Crystals of space group P2/m: calculated Poisson's ratio and shear modulus

Calculations with MEAM in LAMMPS 22 Jul 2025 supply the Poisson's ratio and shear modulus of the 17 crystals of space group P2/m gathered in the following table.

```
crystal      Poisson's ratio  shear modulus (GPa)
Fe3Co2Ni7              0.295                91.99
Co5Ni                  0.310                89.45
Al2CoNi                0.271                86.63
MnFe2Co2Ni7            0.306                84.07
Ni7Pd                  0.305                83.84
Ni5Pd                  0.311                80.92
MnFe3                  0.285                80.10
Mn3Co2Ni7              0.320                73.63
NiPt7                  0.386                68.44
Fe3Co2Ni               0.354                65.86
MnFeCoNi               0.342                64.67
Fe2CoNi                0.361                59.91
MnFeCo2                0.362                58.34
CoCu5                  0.341                55.37
Cu5Pt                  0.359                48.44
MnFe2Ni3               0.395                38.69
Al7Co                  0.322                38.37
```

Where the shear modulus is higher, the Poisson's ratio is usually lower. One exception is NiPt7: its shear modulus is higher than that of Al7Co (68.44 GPa against 38.37 GPa), yet its Poisson's ratio, 0.386, is higher than that of Al7Co, 0.322. Co5Ni and MnFe3 likewise run against the tendency, since Co5Ni combines a higher shear modulus (89.45 GPa versus 80.10 GPa for MnFe3) with a Poisson's ratio of 0.310, which is higher than the 0.285 found for MnFe3.